The elastic constant C44, elastic constant C13 and maximum zone-centre phonon frequency without LO shift shown for these 15 crystals of four elements come from PET-MAD-S 1.6 calculations run in UPET 0.3.1.

```
crystal             C44 (GPa)  C13 (GPa)  max. phonon at Γ, no LO shift (cm⁻¹)
CsKClF (P4/mmm)           5.6          8                                 208.6
ZnCdAsI (R3m)             7.8          9                                 266.2
GaIn2Sb2As (P3m1)        22.1         26                                 241.9
Mg2Cd2HgSe5 (P3m1)       14.6         34                                 312.7
AlGa2SbP2 (I-4m2)        53.9         49                                 413.1
GaCd2CuS4 (I-42m)        30.4         61                                 327.3
Na2TiCrO6 (P4/mmm)       76.8         79                                 743.1
Ag2Au2PdSb (P-4m2)       15.8         87                                 161.3
YScIn2N4 (P3m1)          54.0        103                                 632.0
ScAl2Ga3N6 (P3m1)        56.9        103                                 826.2
Ti4AlSiN2 (P-6m2)       146.6        109                                 578.7
HfMoCN (P3m1)           138.0        127                                 690.1
ZrHfVN3 (P3m1)          179.1        159                                 578.8
HfTa2WC4 (R3m)          205.4        188                                 660.5
TaWMo2N4 (P3m1)          38.2        208                                 762.0
```

- ScAl2Ga3N6 has the highest maximum zone-centre phonon frequency without LO shift in the table (826.2 cm⁻¹). The lowest belongs to Ag2Au2PdSb (161.3 cm⁻¹).
- A higher elastic constant C13 mostly goes with a higher maximum zone-centre phonon frequency without LO shift.
- Ag2Au2PdSb has a higher elastic constant C13 than Mg2Cd2HgSe5 (87 GPa against 34 GPa). Its maximum zone-centre phonon frequency without LO shift, at 161.3 cm⁻¹, is nevertheless lower than the 312.7 cm⁻¹ of Mg2Cd2HgSe5.
- A further exception: Ti4AlSiN2 has a higher elastic constant C13 than Na2TiCrO6 (109 GPa against 79 GPa), while the maximum zone-centre phonon frequency without LO shift of Ti4AlSiN2 (578.7 cm⁻¹) is lower than that of Na2TiCrO6 (743.1 cm⁻¹).
- Averaged over the 6 crystals that contain nitrogen, the maximum zone-centre phonon frequency without LO shift is 678.0 cm⁻¹, against 370.5 cm⁻¹ for the rest.